Calculated defect formation energy, maximum shift of a host atom and maximum gap near the Fermi level of point defects in crystals that contain bromine

Listed here are defect formation energy, maximum shift of a host atom and maximum gap near the Fermi level for 11 point defects in crystals that contain bromine. The values were obtained from calculations with r2SCAN in the unnamed plane-wave code.

| crystal | crystal structure | defect | defect formation energy (eV) | max. shift of a host atom (Å) | max. gap near the Fermi level (eV) |
|---|---|---|---|---|---|
| Rb2SnBr3Cl3 | Fmm2 | Sn vacancy, cell of 35 atoms | 5.88 | 2.0 | 1.4 |
| K2BrCl | P4/mmm | Cl vacancy, cell of 31 atoms | 4.84 | 0.1 | 4.3 |
| Li6PBrO5 | F-43m | Li interstitial, cell of 53 atoms | 3.55 | 0.1 | 6.0 |
| TiPBr | – | Br vacancy, sheet, cell of 35 atoms | 2.79 | 0.2 | 1.3 |
| Rb2IBrO6 | R3m | O interstitial, cell of 31 atoms | 1.74 | 0.7 | 1.8 |
| Ag4Br3Cl | Pm-3m | Br interstitial, cell of 33 atoms | 1.14 | 1.0 | 1.4 |
| Li6BrClO2 | P4/mmm | Br-on-Cl antisite, cell of 40 atoms | 0.57 | 0.0 | 5.3 |
| Li5BrCl4 | I4/mmm | Br-on-Cl antisite (site 2 of 2), cell of 50 atoms | 0.55 | 0.1 | 6.6 |
| Zr4BrN4Cl3 | – | Br-on-Cl antisite (site 2 of 2), sheet, cell of 36 atoms | 0.43 | 0.0 | 2.2 |
| RbSn2AsBr2 | P-6m2 | Sn vacancy, cell of 23 atoms | -0.13 | 1.0 | 0.7 |
| RbAuIBr2 | P-1 | Rb interstitial, cell of 31 atoms | -2.28 | 1.9 | 1.3 |

Crystals with a larger maximum shift of a host atom mostly have a smaller maximum gap near the Fermi level. One exception is given by the Sn vacancy in Rb2SnBr3Cl3 and the Sn vacancy in RbSn2AsBr2, with values of maximum shift of a host atom of 2.0 Å and 1.0 Å and values of maximum gap near the Fermi level of 1.4 eV and 0.7 eV. Here the crystal with the larger maximum shift of a host atom, the Sn vacancy in Rb2SnBr3Cl3, has the larger maximum gap near the Fermi level. A mean maximum gap near the Fermi level of 6.0 eV is found for the 3 crystals that contain lithium. For the others, the mean is 1.8 eV. The defect energies refer to the pure elements as the source and sink of exchanged atoms. The defects are neutral.